This brief covers 15 crystals that contain zinc. For each, it gives minimum optical phonon frequency, maximum zone-centre phonon frequency without LO shift and mean nearest-neighbour distance. The values come from PBE+D3(BJ) calculations run in the unnamed code.

| crystal | structure | min. optical phonon at Γ (cm⁻¹) | max. phonon at Γ, no LO shift (cm⁻¹) | mean nearest-neighbour distance (Å) |
|---|---|---|---|---|
| ZnHgI4 | P-4m2 | 15 | 195 | 2.735 |
| ZnCd3Te4 | P-43m | 30 | 167 | 2.717 |
| Zn3In2Te6 | P3m1 | 15 | 206 | 2.694 |
| ZnCd3Se4 | I-42m | 30 | 195 | 2.621 |
| ZnSe | P4/nmm | 81 | 241 | 2.516 |
| ZnCdCl4 | C2/m | 56 | 238 | 2.511 |
| ZnBeTeSe | Pmm2 | 44 | 416 | 2.464 |
| ZnIn2S4 | P6_3mc | 18 | 370 | 2.445 |
| Zn3In2S6 | P3m1 | 30 | 386 | 2.375 |
| ZnSn3O4 | Pmm2 | 61 | 530 | 2.121 |
| ZnSn2O3 | P2_1/m | 41 | 539 | 2.082 |
| ZnSnO2 | P4/nmm | 15 | 526 | 2.074 |
| ZnO | P4/nmm | −199 | 555 | 2.009 |
| ZnCu3O4 | I4mm | 94 | 570 | 1.945 |
| ZnGeN2 | P-6m2 | −222 | 659 | 1.877 |

Sorting by maximum zone-centre phonon frequency without LO shift roughly reverses the order by mean nearest-neighbour distance. The crystals with a higher maximum zone-centre phonon frequency without LO shift mostly show a smaller mean nearest-neighbour distance. The trend fails for ZnHgI4 and ZnCd3Te4. By maximum zone-centre phonon frequency without LO shift, ZnHgI4 is ahead: 195 cm⁻¹ against 167 cm⁻¹. By mean nearest-neighbour distance, the result is larger for ZnHgI4: 2.735 Å against 2.717 Å. For mean nearest-neighbour distance, ZnHgI4 leads with 2.735 Å. ZnGeN2 comes last with 1.877 Å. Negative entries in the table mark imaginary phonon frequencies. Such a frequency shows that the structure is not stable in this form.